Calculations with SevenNet-0+D3(BJ) in SevenNet 0.13.0 gave the mean nearest-neighbour distance and density of 18 crystals of space group P3m1. The table below shows the results. The mean atomic mass comes from the formula alone, not from the calculations.

```
crystal      mean nearest-neighbour distance (Å)  mean atomic mass (u)  density (g/cm³)
AlGaIn2N4                                  1.984                  47.8              6.0
Ga3InSe2S2                                 2.456                  68.3              4.6
Al2SbP                                     2.428                  51.7              3.6
GaAlP2                                     2.356                  39.7              3.3
LiPO2                                      1.800                  17.5              2.5
Bi5SbTe5Se4                                2.994                 141.4              7.6
NaYSO                                      2.282                  40.0              2.7
La3YO6                                     2.375                  60.2              6.4
Hf5Se4S6                                   2.580                  93.4              7.0
ZnCdO2                                     2.058                  52.4              6.1
GaAlSb2                                    2.660                  85.1              4.9
Ga3InTe4                                   2.620                 104.3              5.6
MgZnO2                                     1.981                  30.4              4.2
LiScS2                                     2.388                  29.0              2.4
AlIn2N3                                    2.030                  49.8              6.0
Sn2SeS3                                    2.611                  68.8              5.0
W2TeSe2S                                   2.534                 114.2              9.3
Cd2HgSeS2                                  2.576                  94.8              5.9
```

Among these crystals, the mean nearest-neighbour distance is largest for Bi5SbTe5Se4 and smallest for LiPO2. The values are 2.994 Å and 1.800 Å. Crystals with a higher mean atomic mass mostly have a larger mean nearest-neighbour distance as well. The tendency does not hold for AlIn2N3 and LiScS2. The mean atomic mass of AlIn2N3 is higher: 49.8 u against 29.0 u. But its mean nearest-neighbour distance is smaller: 2.030 Å against 2.388 Å. The comparison of W2TeSe2S with GaAlSb2 also runs against the tendency. The mean atomic mass of W2TeSe2S is 114.2 u, and that of GaAlSb2 is 85.1 u. The mean nearest-neighbour distance of W2TeSe2S, however, is smaller, at 2.534 Å compared with 2.660 Å.